The values in this table were calculated, not taken from elsewhere: density, lattice parameter b, lattice parameter c and volume per atom for 6 crystals of space group P2_1/m that contain oxygen, from LDA runs in VASP 6.6.1.

```
crystal,density (g/cm³),b (Å),c (Å),volume per atom (Å³)
V2O5,4.0,3.54,6.92,10.8
HfSnO4,9.0,3.42,7.13,11.1
Mg2ZnO3,4.9,2.96,7.25,9.1
LaYO3,6.5,3.73,6.57,14.2
HfGeO4,8.0,3.57,6.94,10.9
AgBiO2,8.7,3.52,6.56,16.7
```

The lattice parameter c ranged from 6.56 Å for AgBiO2 up to 7.25 Å for Mg2ZnO3. Crystals with a larger lattice parameter c mostly had a smaller volume per atom. This did not hold for HfSnO4 compared with V2O5. With a larger lattice parameter c of 7.13 Å against 6.92 Å, HfSnO4 still had a larger volume per atom, 11.1 Å³ against 10.8 Å³.